For 7 crystals of space group I4/mmm, density of states near the Fermi level, density and mean nearest-neighbour distance were calculated with r2SCAN using VASP. The results are given below.

```
crystal,DOS within 0.2 eV of the Fermi level (states/eV per atom),density (g/cm³),mean nearest-neighbour distance (Å)
HgO,0.35,12.412,2.41
NiCu3,0.42,9.270,2.50
Zr2Hf2NbN5,0.29,10.072,2.23
LaCu2Ge2,0.28,7.559,2.62
Sr2HgH6,0.01,5.402,2.16
Hf2Pd,0.58,13.385,2.87
BaPd2As2,0.44,7.765,2.75
```

Mean nearest-neighbour distance ranges from 2.16 Å for Sr2HgH6 to 2.87 Å for Hf2Pd. In general, where the density of states near the Fermi level is higher, the mean nearest-neighbour distance is larger too. The tendency does not hold for HgO compared with LaCu2Ge2. Although the density of states near the Fermi level of HgO is higher (0.35 states/eV per atom against 0.28 states/eV per atom), its mean nearest-neighbour distance, 2.41 Å, is smaller than the 2.62 Å of LaCu2Ge2.